## Computed formation energy, minimum direct gap and Poisson's ratio for crystals that contain indium

Calculated values of the formation energy, minimum direct gap and Poisson's ratio for 12 crystals that contain indium are summarized below. The calculations used PBEsol+D3 as implemented in SIESTA.

| crystal | structure | formation energy (eV/atom) | minimum direct gap (eV) | Poisson's ratio |
|---|---|---|---|---|
| MgGaInO4 | R3m | −2.16 | 2.114 | 0.33 |
| GaIn3Se4 | P3m1 | −0.52 | 0.178 | 0.28 |
| AlGaIn2O6 | P-6m2 | −2.14 | 2.020 | 0.31 |
| In3AsP2 | Imm2 | −0.20 | 0.359 | 0.30 |
| LiInO2 | R-3m | −1.92 | 2.479 | 0.27 |
| ZnIn2SnO6 | R3 | −1.70 | 1.133 | 0.33 |
| LiInS2 | R-3m | −1.13 | 1.702 | 0.21 |
| In2HgS4 | I-4 | −0.64 | 1.103 | 0.31 |
| InBiTeSe2 | R3m | −0.38 | 1.059 | 0.34 |
| InSe | P6_3/mmc | −0.52 | 0.301 | 0.30 |
| In2SeS | R3m | −0.58 | 0.427 | 0.29 |
| MgGaInSe4 | R3m | −0.69 | 0.147 | 0.40 |

Sorting the crystals by Poisson's ratio does not bring any clear order into their minimum direct gaps.